Here we look at 16 crystals of three elements. Their Fermi velocity and density of states near the Fermi level were calculated with BLYP, using VASP 6.6.1, and are collected in the table. These calculations start from structures that had already been relaxed with PBEsol. The mean atomic mass in the table is simply derived from the formula of each crystal.

| crystal | mean Fermi velocity (×10⁵ m/s) | DOS within 0.2 eV of the Fermi level (states/eV per atom) | mean atomic mass (u) |
|---|---|---|---|
| AlAuTe2 (P3m1) | 3.008 | 0.260 | 119.8 |
| Mn2PdPt (Pmmm) | 4.556 | 0.585 | 102.8 |
| InCo2Cu (Cm) | 2.367 | 0.947 | 74.1 |
| Co2CuAg (Cm) | 2.904 | 0.889 | 72.3 |
| Ti2AlCu (P4/mmm) | 2.978 | 1.133 | 46.6 |
| Fe2TeSe (P-6m2) | 2.838 | 0.978 | 79.6 |
| ZrWN2 (P-6m2) | 5.883 | 0.394 | 75.8 |
| Ti2AlRh (P4/mmm) | 3.292 | 1.093 | 56.4 |
| Co2NiCu (Cm) | 2.565 | 1.069 | 60.0 |
| V2GeSn (Pmmm) | 3.499 | 0.847 | 73.3 |
| InAgAu (R3m) | 9.900 | 0.325 | 139.9 |
| Ti2AlCo (P4/mmm) | 2.530 | 1.269 | 45.4 |
| Co2CuPt (Cm) | 2.558 | 1.129 | 94.1 |
| VSnO2 (R-3m) | 2.048 | 0.966 | 50.4 |
| GaInTe2 (R-3m) | 8.955 | 0.430 | 109.9 |
| VPbO2 (R-3m) | 2.059 | 0.993 | 72.5 |

Of the crystals in the table, Ti2AlCo has the highest density of states near the Fermi level, 1.269 states/eV per atom, and AlAuTe2 the lowest, 0.260 states/eV per atom. If we order the crystals by density of states near the Fermi level, the mean atomic mass mostly falls along the list. Check Co2CuPt and Co2CuAg for yourself. Co2CuPt has the higher density of states near the Fermi level (1.129 states/eV per atom, against 0.889 states/eV per atom for Co2CuAg), yet its mean atomic mass (94.1 u) is higher than that of Co2CuAg (72.3 u). The density of states near the Fermi level is 1.133 states/eV per atom for Ti2AlCu and 1.129 states/eV per atom for Co2CuPt, nearly the same. The mean atomic mass, however, is 46.6 u for the first and 94.1 u for the second.